# Table of substitution energy, change in volume per atom and gap between filled and empty levels for point defects in crystals that contain titanium

This table covers 8 point defects in crystals that contain titanium. For each, it gives the substitution energy, change in volume per atom and gap between filled and empty levels. We calculated them with LDA in VASP 6.6.1.

| crystal | crystal structure | defect | substitution energy (eV) | change in volume (%) | gap between filled and empty levels (eV) |
|---|---|---|---|---|---|
| ZrHfTi2O8 | Cmm2 | Cl-doped, cell of 24 atoms | 3.8 | 4.6 | 0.000 |
| SrTiO3 | cubic perovskite | Hf-doped, cell of 40 atoms | -0.6 | 2.1 | 1.856 |
| TiSiO4 | Cmmm | Nb-doped, cell of 24 atoms | 1.3 | 1.7 | 0.000 |
| BaTiO3 | cubic perovskite | Sn-doped, cell of 40 atoms | 4.7 | 1.5 | 1.869 |
| Mg2TiGeO6 | R3 | Hf-doped, cell of 40 atoms | -0.9 | 1.4 | 3.363 |
| KLaTi2O6 | P4/mmm | Sr-doped, cell of 40 atoms | -2.1 | 0.3 | 0.000 |
| TiSi3C4 | P3m1 | N-doped, cell of 32 atoms | -2.1 | -0.5 | 0.000 |
| ZrTiPb2O6 | P4mm | V-doped, cell of 40 atoms | 2.3 | -0.5 | 0.155 |

Knowing the gap between filled and empty levels of a crystal here says little about its substitution energy. The defect energies assume neutral defects. Atoms are exchanged with the pure elements.